# Calculated density and volume per atom of crystals of space group Amm2

We consider 18 crystals of space group Amm2. Their density and volume per atom, given in the table, are results of PET-OMat-S calculations carried out in UPET 0.3.1. It should be kept in mind that the mean atomic mass follows from the formula alone and is not a computed result.

| crystal | mean atomic mass (u) | density (g/cm³) | volume per atom (Å³) |
|---|---|---|---|
| Mg14ZnAl | 27 | 2.1 | 21.75 |
| Al3BP4 | 27 | 2.4 | 18.47 |
| Mg6CuSb | 41 | 3.2 | 21.57 |
| Al11In | 34 | 3.3 | 17.48 |
| Si5Ge3 | 45 | 3.5 | 21.53 |
| Al2In2As3P | 67 | 4.4 | 25.59 |
| HfTi3Si8 | 46 | 5.1 | 14.92 |
| Ta3VO10 | 54 | 5.3 | 16.89 |
| AlIn3BiAs3 | 101 | 5.5 | 30.40 |
| TiCrMo2B4 | 42 | 7.0 | 9.89 |
| Gd2SiGe | 104 | 7.4 | 23.16 |
| Co5NiP3 | 50 | 7.7 | 10.74 |
| Al2NiCu2Ag3 | 70 | 8.0 | 14.62 |
| ZrHf2NbO8 | 56 | 8.3 | 11.22 |
| Ti2Co3Mo3 | 70 | 8.3 | 13.94 |
| Co7Cu3 | 60 | 9.0 | 11.12 |
| TaVN2 | 65 | 10.9 | 9.85 |
| Co2PdPt3Si3 | 99 | 11.9 | 13.83 |

The highest density in the table belongs to Co2PdPt3Si3 (11.9 g/cm³), the lowest to Mg14ZnAl (2.1 g/cm³). A higher density is generally accompanied by a higher mean atomic mass in this table. The tendency does not hold in every case. Compare Co7Cu3 and AlIn3BiAs3: the former has the higher density (9.0 g/cm³ against 5.5 g/cm³), but its mean atomic mass is lower (60 u against 101 u). Density is the mean atomic mass divided by the volume per atom. For AlIn3BiAs3 the mean atomic mass is larger than for Co7Cu3, but the volume per atom is also larger, 30.40 Å³ against 11.12 Å³, and by enough to make AlIn3BiAs3 the less dense crystal. Averaged over the 4 crystals that contain cobalt, the density is 9.2 g/cm³. For the remaining crystals the mean is 5.5 g/cm³.

Calculations such as these cannot tell us whether every crystal listed can actually be made, and some are known only on paper.